The values below are calculated, not measured. They give the transverse speed of sound and shear modulus of 10 crystals of space group R3m, from PBE+D3 runs in CP2K.

```
crystal     transverse speed of sound (km/s)  shear modulus (GPa)
GaBSbAs                                3.225                   57
AlInP2                                 3.227                   38
Cd5Hg2TeS6                             1.563                   14
SiSnC2                                 4.306                   95
GaBP2                                  4.674                   81
AlInBi2                                1.676                   18
Al2AsP                                 3.832                   45
InAlSb2                                2.241                   25
AlBSbAs                                3.448                   55
Ga3In2As4P                             2.575                   34
```

- The transverse speed of sound ranges from 1.563 km/s for Cd5Hg2TeS6 to 4.674 km/s for GaBP2.
- In most cases, a crystal with a higher shear modulus also has a higher transverse speed of sound. This is a tendency, not a law.
- Among the departures from this tendency is GaBSbAs. Its shear modulus of 57 GPa exceeds the 45 GPa of Al2AsP, whereas its transverse speed of sound (3.225 km/s) is lower than the 3.832 km/s found for Al2AsP.
- The mean transverse speed of sound is 2.430 km/s for the 4 crystals that contain indium, and 3.508 km/s for the rest.